Lattice parameter c, band gap and formation energy of crystals of space group P312 that contain oxygen

This table contains 7 crystals of space group P312 that contain oxygen. Their lattice parameter c, band gap and formation energy were not taken from experiment but calculated with PBEsol in SIESTA.

| crystal | c (Å) | band gap (eV) | formation energy (eV/atom) |
|---|---|---|---|
| PbSbAsO6 | 5.37 | 1.750 | -1.3455 |
| MoSnPbO6 | 5.18 | 0.696 | -1.6945 |
| CaMoSnO6 | 4.91 | 1.866 | -2.1742 |
| SrMoSnO6 | 5.25 | 1.878 | -2.2004 |
| LuTiSeO6 | 4.73 | 0.000 | -2.3163 |
| LuTiSO6 | 4.65 | 0.000 | -2.4210 |
| BaNbSbO6 | 5.60 | 2.219 | -2.4872 |

In general, a larger band gap goes with a larger lattice parameter c in this table, although the relation does not hold for every pair. An exception to this tendency is CaMoSnO6: its band gap is larger than that of PbSbAsO6 (1.866 eV against 1.750 eV), yet its lattice parameter c is smaller (4.91 Å against 5.37 Å).